Table of mean nearest-neighbour distance and minimum direct gap for crystals that contain lanthanum

The table lists mean nearest-neighbour distance and minimum direct gap for 9 crystals that contain lanthanum, all calculated with RPBE in VASP.

```
crystal    structure  mean nearest-neighbour distance (Å)  minimum direct gap (eV)
LaLu2YO6      P4/mmm                                2.286                    2.123
LaAl2BiO6        R32                                2.042                    2.744
LaScAl2O6        R32                                1.992                    3.775
LaYAl2O6      P4/mmm                                2.041                    3.562
LaLuAl2O6        R32                                2.007                    4.956
LaYAl2O6         R32                                2.018                    4.631
LaFe2BiO6         R3                                2.062                    1.050
LaTaO4         P-4m2                                2.170                    2.756
LaAlO3        I4/mcm                                2.055                    3.755
```

The mean nearest-neighbour distance ranged from 1.992 Å for LaScAl2O6 to 2.286 Å for LaLu2YO6. On the whole, a larger minimum direct gap went with a smaller mean nearest-neighbour distance in this table. Against this tendency, LaLu2YO6 had a larger minimum direct gap than LaFe2BiO6 (2.123 eV and 1.050 eV) but a larger mean nearest-neighbour distance (2.286 Å and 2.062 Å).